## Outward shift of the neighbours and defect formation energy for point defects in crystals that contain nitrogen

Here we look at 11 point defects in crystals that contain nitrogen. Their outward shift of the neighbours and defect formation energy were calculated with PBE, using VASP, and are collected in the table.

```json
[
  {"crystal": "GaAlN2", "crystal structure": "P3m1", "defect": "Al vacancy, cell of 35 atoms", "mean outward shift of neighbours (Å)": 0.2, "defect formation energy (eV)": 8.88},
  {"crystal": "ZrHf2CN2", "crystal structure": "Imm2", "defect": "C vacancy, cell of 29 atoms", "mean outward shift of neighbours (Å)": 0.1, "defect formation energy (eV)": 1.91},
  {"crystal": "Hf2CN", "crystal structure": "P4/mmm", "defect": "Hf vacancy (next to 4 C and 2 N), cell of 31 atoms", "mean outward shift of neighbours (Å)": 0.1, "defect formation energy (eV)": 5.80},
  {"crystal": "Sc3InN4", "crystal structure": "Fmmm", "defect": "In vacancy, cell of 31 atoms", "mean outward shift of neighbours (Å)": 0.1, "defect formation energy (eV)": 4.37},
  {"crystal": "Zr2HfCN2", "crystal structure": "Immm", "defect": "N vacancy, cell of 29 atoms", "mean outward shift of neighbours (Å)": 0.1, "defect formation energy (eV)": 3.20},
  {"crystal": "Si3Ge3N8", "crystal structure": "R-3m", "defect": "Ge-on-Si antisite, cell of 28 atoms", "mean outward shift of neighbours (Å)": 0.1, "defect formation energy (eV)": 2.70},
  {"crystal": "TiNb2CN2", "crystal structure": "P-3m1", "defect": "N-on-C antisite, cell of 24 atoms", "mean outward shift of neighbours (Å)": 0.1, "defect formation energy (eV)": -0.87},
  {"crystal": "Si5GeN8", "crystal structure": "I-4", "defect": "N vacancy (next to 3 Si), cell of 27 atoms", "mean outward shift of neighbours (Å)": 0.0, "defect formation energy (eV)": 4.99},
  {"crystal": "AlGa3In2N6", "crystal structure": "Pm", "defect": "Al-on-Ga antisite (site 3 of 3), cell of 24 atoms", "mean outward shift of neighbours (Å)": -0.1, "defect formation energy (eV)": -1.71},
  {"crystal": "Ga5InN6", "crystal structure": "Pm", "defect": "N vacancy (site 5 of 6), cell of 23 atoms", "mean outward shift of neighbours (Å)": -0.1, "defect formation energy (eV)": 1.78},
  {"crystal": "AlIn3N4", "crystal structure": "R3m", "defect": "Al-on-In antisite (site 3 of 3), cell of 32 atoms", "mean outward shift of neighbours (Å)": -0.2, "defect formation energy (eV)": -2.77}
]
```

Looking down the defect formation energy column, the largest value belongs to the Al vacancy in GaAlN2 (8.88 eV) and the smallest to the Al-on-In antisite in AlIn3N4 (-2.77 eV). On the whole, a larger outward shift of the neighbours goes with a higher defect formation energy in this table. A case that runs against it is the C vacancy in ZrHf2CN2, whose outward shift of the neighbours of 0.1 Å exceeds the 0.0 Å of the N vacancy in Si5GeN8, while its defect formation energy of 1.91 eV is lower than the value for the N vacancy in Si5GeN8, 4.99 eV.